Calculated quantities: formation energy, band gap and mean nearest-neighbour distance. Set: 10 crystals of space group I-4m2. Method: LAK. Program: VASP.

```
crystal,formation energy (eV/atom),band gap (eV),mean nearest-neighbour distance (Å)
La2H2C,-0.301,0.00,2.423
MnAuSb,-0.180,0.00,2.826
GeSb2S4,-0.104,0.00,2.741
Si2Ge2SnC,0.524,0.00,2.289
TiSi,-0.175,0.00,2.528
MnPdSb,-0.398,0.00,2.749
Hf2WSiO8,-2.995,0.00,1.826
Si5Ge,0.017,1.13,2.379
HfTiSi2O8,-3.315,2.96,1.695
ThHfSi2O8,-3.566,5.25,1.740
```

In general, where the band gap is larger, the mean nearest-neighbour distance is smaller. The tendency does not hold for Si5Ge compared with Hf2WSiO8. Although the band gap of Si5Ge is larger (1.13 eV against 0.00 eV), its mean nearest-neighbour distance, 2.379 Å, is larger than the 1.826 Å of Hf2WSiO8.